6 crystals of space group Cmmm. Columns: entropy at 298 K and linear thermal expansion coefficient at 300 K. Values calculated with PBEsol, run in VASP.

<table>
<tr><th>crystal</th><th>entropy at 298 K (J/(K·mol of atoms))</th><th>linear thermal expansion at 300 K (×10⁻⁶/K)</th></tr>
<tr><td>Li5Mg3</td><td>27.3</td><td>31.68</td></tr>
<tr><td>SrCaRu4P4</td><td>26.4</td><td>18.04</td></tr>
<tr><td>LaYRu4Si4</td><td>26.9</td><td>6.65</td></tr>
<tr><td>TiNbMo2</td><td>30.0</td><td>6.53</td></tr>
<tr><td>TaNbMo2</td><td>30.8</td><td>5.68</td></tr>
<tr><td>TaMo3</td><td>29.9</td><td>5.05</td></tr>
</table>

Range of entropy at 298 K: from 26.4 J/(K·mol of atoms) for SrCaRu4P4 to 30.8 J/(K·mol of atoms) for TaNbMo2. Where the linear thermal expansion coefficient at 300 K is larger, the entropy at 298 K is mostly lower. Li5Mg3 and SrCaRu4P4 go against the trend. Linear thermal expansion coefficient at 300 K: 31.68 ×10⁻⁶/K and 18.04 ×10⁻⁶/K. Entropy at 298 K: 27.3 J/(K·mol of atoms) and 26.4 J/(K·mol of atoms), so the entropy at 298 K of Li5Mg3 is higher. The 3 crystals that contain molybdenum average 30.2 J/(K·mol of atoms) in entropy at 298 K. The others average 26.9 J/(K·mol of atoms).